Films that contain lead: surface energy, electron affinity and band gap

The table lists the surface energy, electron affinity and band gap of 16 films that contain lead, calculated with PBEsol in the unnamed plane-wave code.

```
crystal,crystal structure,film,surface energy (J/m²),electron affinity (eV),band gap (eV)
MgPbO3(11-20),R3c,10.8 Å,1.215,6.1,0.88
Pb3O4(100),Pbam,6.8 Å,0.300,4.6,1.69
Pb5Te2Se2S(010),R3m,6.6 Å,0.485,4.1,0.51
CdPb3Te4(11-20),R-3m,9.0 Å,0.276,4.0,0.82
PbTe(11-20),NiAs type,9.0 Å,0.316,3.9,0.58
RbPb2AsBr2(11-20),P-6m2,6.4 Å,0.325,3.9,0.50
SnPb4Se5(010),R-3m,8.6 Å,0.352,3.8,0.79
SnPb2Se3(11-20),P-3m1,8.5 Å,0.347,3.7,0.73
Pb2Bi2Te5(010),Cm,6.3 Å,0.160,3.6,1.07
PbSO3(010),P2_1/m,8.0 Å,0.434,3.5,2.52
CdPb4Te5(110),I4/m,7.1 Å,0.308,3.4,0.90
PbClF(100),P4/nmm,6.1 Å,0.377,3.0,3.28
PbS(001),rock salt,5.9 Å,0.175,2.9,1.53
K2Ge2Pb2O7(10-10),P-3,15.0 Å,0.583,2.3,2.52
Ca2PbF6(10-10),P-3m1,10.3 Å,0.583,2.0,4.67
Na2PbO2(010),P2_12_12_1,13.5 Å,0.730,1.8,2.16
```

Of all entries, MgPbO3(11-20) has the largest electron affinity (6.1 eV) and Na2PbO2(010) the smallest electron affinity (1.8 eV). Crystals with a larger electron affinity mostly have a smaller band gap. Pb3O4(100) and SnPb2Se3(11-20) run counter to this tendency. The electron affinity of Pb3O4(100) (4.6 eV) exceeds that of SnPb2Se3(11-20) (3.7 eV), whereas the band gap of Pb3O4(100) (1.69 eV) is larger than that of SnPb2Se3(11-20) (0.73 eV).